# Exercise: comparing density and mean nearest-neighbour distance across crystals of space group Cmce that contain oxygen

Using PET-MAD-S 1.6 as implemented in UPET, the density and mean nearest-neighbour distance were calculated for 6 crystals of space group Cmce that contain oxygen. The results are shown below. The mean atomic mass is taken from the formula, not computed in the calculations.

```
crystal      mean atomic mass (u)  density (g/cm³)  mean nearest-neighbour distance (Å)
WBi2O6                      77.53            9.572                                 2.04
Ba4Ti2PtO10                 58.83            6.523                                 2.12
Y2WO6                       50.85            6.556                                 2.02
Ba2Tl2CuO6                  76.63            7.950                                 2.13
LaSO                        62.32            5.336                                 2.29
Ba4P2O                      89.61            4.672                                 2.88
```

In this set, no crystal has a density above that of WBi2O6 (9.572 g/cm³), and none has one below that of Ba4P2O (4.672 g/cm³). If we order the crystals by density, the mean nearest-neighbour distance mostly falls along the list. Not every pair follows this. Although WBi2O6 has a higher density than Y2WO6 (9.572 g/cm³ against 6.556 g/cm³), its mean nearest-neighbour distance is larger (2.04 Å against 2.02 Å).